The following table gives the effective hole mass, minimum direct gap and effective electron mass for 6 crystals that contain oxygen. These values come from LDA calculations carried out in VASP. Prior to these calculations, the structures were relaxed with PBE. The mean atomic mass is not a calculated result but follows directly from the chemical formula.

| crystal | hole mass (mₑ) | minimum direct gap (eV) | mean atomic mass (u) | electron mass (mₑ) |
|---|---|---|---|---|
| Al3InO6 (Cm) | 5.5 | 2.521 | 29.2 | 0.335 |
| InCu7O4 (C2/m) | 1.5 | 0.685 | 52.0 | 0.217 |
| ZrS2O6 (Pa-3) | 2.4 | 3.382 | 27.9 | 1.099 |
| WPbO4 (I4_1/amd) | 0.8 | 3.634 | 75.8 | 0.871 |
| TiWO5 (Pmn2_1) | 2.3 | 1.626 | 44.5 | 0.790 |
| TiSnPb2O6 (R3m) | 0.9 | 2.538 | 67.7 | 0.912 |

The effective electron mass is largest for ZrS2O6 (1.099 mₑ) and smallest for InCu7O4 (0.217 mₑ). Where the effective electron mass is larger, the minimum direct gap is usually larger too. The trend does not hold for ZrS2O6 and WPbO4. Although the effective electron mass of ZrS2O6 is larger (1.099 mₑ compared with 0.871 mₑ), its minimum direct gap is smaller, at 3.382 eV against 3.634 eV.